We calculated distance to the site's neighbours, maximum gap near the Fermi level and change in volume per atom for 10 point defects in crystals that contain oxygen with PBE, using VASP 6.6.1, and put the results in the table below.

| crystal | crystal structure | defect | mean distance to neighbours (Å) | max. gap near the Fermi level (eV) | change in volume (%) |
|---|---|---|---|---|---|
| Sr2LaFeO6 | R-3 | Na-doped, cell of 30 atoms | 2.552 | 0.586 | -0.7 |
| MgZn3O4 | P-43m | Cu-doped, cell of 32 atoms | 2.009 | 0.427 | -0.3 |
| MgZn2O3 | P3m1 | Al-doped, cell of 36 atoms | 1.817 | 1.100 | -0.2 |
| MgZn5O6 | P31m | Ga-doped, cell of 36 atoms | 1.908 | 1.005 | 0.7 |
| ZrP2O7 | Pa-3 | N-doped, cell of 40 atoms | 1.599 | 3.803 | 0.2 |
| LuNbSi2O8 | I-4m2 | Ge-doped, cell of 48 atoms | 1.760 | 2.764 | 1.0 |
| Ba2TiSnO6 | Fm-3m | In-doped, cell of 40 atoms | 2.179 | 2.679 | 1.2 |
| Ag4SO | P-43m | N-doped, cell of 24 atoms | 2.031 | 0.673 | -0.8 |
| SnSiO4 | C222_1 | Sb-doped, cell of 24 atoms | 2.004 | 1.382 | 1.2 |
| Mg3ZnO4 | P3m1 | Ga-doped, cell of 32 atoms | 1.929 | 2.123 | 0.9 |

There's a general trend here: the larger the maximum gap near the Fermi level, the larger the change in volume per atom, more or less. N-doped ZrP2O7 and Sb-doped SnSiO4 don't follow the trend. The maximum gap near the Fermi level of N-doped ZrP2O7 is 3.803 eV, that of Sb-doped SnSiO4 1.382 eV, yet N-doped ZrP2O7 has the smaller change in volume per atom: 0.2 % against 1.2 %.